## The volume per atom, minimum direct gap and effective electron mass of crystals that contain boron

This table covers 8 crystals that contain boron. The volume per atom, minimum direct gap and effective electron mass shown for each were computed with PBEsol, and the runs were done in Quantum ESPRESSO 7.5.

```
crystal    structure  volume per atom (Å³)  minimum direct gap (eV)  electron mass (mₑ)
Al2BP3         I-4m2                  17.2                      0.9                0.33
BaAlBO3F2      P-62c                  12.0                      6.4                0.45
BaInBO3F2      P-62c                  13.1                      4.2                0.49
InB2PN2         P3m1                  11.0                      0.3                0.22
BaB2S4            Cc                  20.7                      2.6                1.15
AlBN2         Pca2_1                   7.8                      4.3                0.66
Y2GaBN4           Pm                  11.7                      1.8                0.99
AlBN2          P-4m2                   8.1                      2.9                0.42
```

The effective electron mass and the volume per atom do not show any clear connection across these crystals. Averaged over the 4 crystals that contain nitrogen, the volume per atom is 9.7 Å³. For the rest of the table it is 15.8 Å³.